# Computed band gap and volume per atom for crystals of space group F-43m that contain hydrogen

For 13 crystals of space group F-43m that contain hydrogen, the band gap and volume per atom were calculated with PBEsol using VASP. The results are tabulated below.

| crystal | band gap (eV) | volume per atom (Å³) |
|---|---|---|
| CsRbMnH6 | 2.34 | 17.954 |
| CsKMnH6 | 2.33 | 17.174 |
| CsNaMnH6 | 2.24 | 15.772 |
| CsKB6H6 | 4.52 | 13.611 |
| BaAlAgH6 | 0.00 | 12.514 |
| BaAlAuH6 | 0.00 | 12.512 |
| BaSrFeH6 | 1.03 | 12.166 |
| BaCaFeH6 | 1.12 | 11.428 |
| BaCdFeH6 | 1.46 | 10.608 |
| BaMgFeH6 | 1.34 | 10.502 |
| NaBH4 | 6.25 | 8.993 |
| CaMgFeH6 | 1.51 | 8.139 |
| MgZnFeH6 | 1.92 | 6.759 |

No clear relation between the band gap and the volume per atom was seen in this table. At the top of the range for volume per atom stood CsRbMnH6 with 17.954 Å³, and at the bottom stood MgZnFeH6 with 6.759 Å³.